### Gap between filled and empty levels and defect formation energy of point defects in crystals that contain tellurium

Using PBE+D3(BJ) in GPAW 26.7.0, gap between filled and empty levels and defect formation energy were calculated for 11 point defects in crystals that contain tellurium, and the table gives the results.

| crystal | crystal structure | defect | gap between filled and empty levels (eV) | defect formation energy (eV) |
|---|---|---|---|---|
| WTeSe | P-6m2 | Se-on-W antisite (next to 6 Se), cell of 24 atoms | 0.000 | 3.98 |
| Hf4TeSe6S | Pm | Te interstitial, cell of 25 atoms | 0.000 | 2.59 |
| Sb2Te3 | R-3m | Te interstitial, +3% biaxial strain in the (0001) plane, cell of 36 atoms | 0.000 | 1.95 |
| Sb2Te2Se | R3m | Se vacancy, cell of 34 atoms | 0.037 | 1.73 |
| WMoTeS3 | P3m1 | Te vacancy (site 2 of 2), cell of 35 atoms | 0.000 | 1.68 |
| Ga2TeSe | P3m1 | Ga interstitial, cell of 49 atoms | 0.000 | 1.27 |
| LaGaTe3 | P3m1 | Te interstitial, cell of 36 atoms | 0.369 | 0.69 |
| Mo4TeSe4S3 | Cm | Te-on-Se antisite (site 4 of 4), cell of 24 atoms | 0.594 | 0.61 |
| Mo2TeSeS2 | P3m1 | Se-on-S antisite (site 1 of 2), −3% biaxial strain in the (0001) plane, cell of 24 atoms | 0.525 | 0.57 |
| GaIn5Te2Se4 | P3m1 | Se-on-Te antisite (site 2 of 2), cell of 36 atoms | 0.123 | -0.55 |
| Ga2In2TeSe3 | P3m1 | Se-on-Te antisite, cell of 32 atoms | 0.141 | -0.68 |

For the 3 crystals that contain molybdenum, the mean gap between filled and empty levels comes to 0.373 eV. The other crystals give a mean of 0.084 eV. A tendency is clear: where the gap between filled and empty levels is larger, the defect formation energy is mostly lower. The Te-on-Se antisite in Mo4TeSe4S3 runs against this: its gap between filled and empty levels is larger than that of the Se-on-Te antisite in Ga2In2TeSe3 (0.594 eV against 0.141 eV), yet its defect formation energy, 0.61 eV, is higher than the -0.68 eV of the Se-on-Te antisite in Ga2In2TeSe3.

Defect energies are given for neutral defects, with atoms exchanged with the pure elements.